### Results for crystals of three elements: mean nearest-neighbour distance and density

For 14 crystals of three elements, the table gives the mean nearest-neighbour distance and density as calculated with MACE-MPA-0. The calculations were run in MACE 0.3.16. The mean atomic mass is taken from the formula of each crystal and does not come from the calculations.

```
crystal,mean nearest-neighbour distance (Å),density (g/cm³),mean atomic mass (u)
ZrW2Mo (P2/m),2.7687,13.341,138.7
Os2B3C (Pmn2_1),1.8477,13.178,70.8
Hf3TiN2 (Amm2),2.1732,11.454,101.9
Hf2SiC (R-3m),2.4110,10.578,99.3
FeGePb (Ima2),2.7004,9.963,111.9
ZrHf3O8 (I-42m),2.0608,9.157,62.9
ZnOsO4 (P2/c),1.9117,7.827,53.3
Nb2CN (P-6m2),2.2567,7.809,53.0
Zr2CN (P-3m1),2.3129,6.799,52.1
ZrVN2 (P3m1),2.1590,6.739,42.5
Ga6Sb5As (P3m1),2.6334,5.288,91.8
GdAl8Fe4 (I4/mmm),2.5905,5.191,45.9
MgZnTe2 (Cm),2.7265,4.433,86.2
Al7BN8 (P3m1),1.8018,3.234,19.5
```

Looking at the density column, ZrW2Mo comes out on top with 13.341 g/cm³ and Al7BN8 at the bottom with 3.234 g/cm³. Across most of the table, the crystals with a higher mean atomic mass are also the ones with a higher density.

This does not hold for Ga6Sb5As and ZnOsO4. Although Ga6Sb5As has the higher mean atomic mass of the two (91.8 u against 53.3 u), its density is lower, at 5.288 g/cm³ against 7.827 g/cm³. With a volume per atom of 28.8 Å³ against 11.3 Å³ for ZnOsO4, the atoms of Ga6Sb5As take up more room. This is why Ga6Sb5As is the less dense of the two even though its atoms are heavier, since density is the mean atomic mass divided by the volume per atom. Likewise, MgZnTe2 has a higher mean atomic mass than Nb2CN (86.2 u and 53.0 u), while its density is lower than that of Nb2CN (4.433 g/cm³ and 7.809 g/cm³). That MgZnTe2 is less dense than Nb2CN while having heavier atoms follows from the space they occupy. The volume per atom is 32.3 Å³ for MgZnTe2 and 11.3 Å³ for Nb2CN, and because density is mean atomic mass over volume per atom, the larger volume makes MgZnTe2 the less dense one. The 3 crystals that contain hafnium have a mean density of 10.396 g/cm³, against 7.618 g/cm³ for the rest.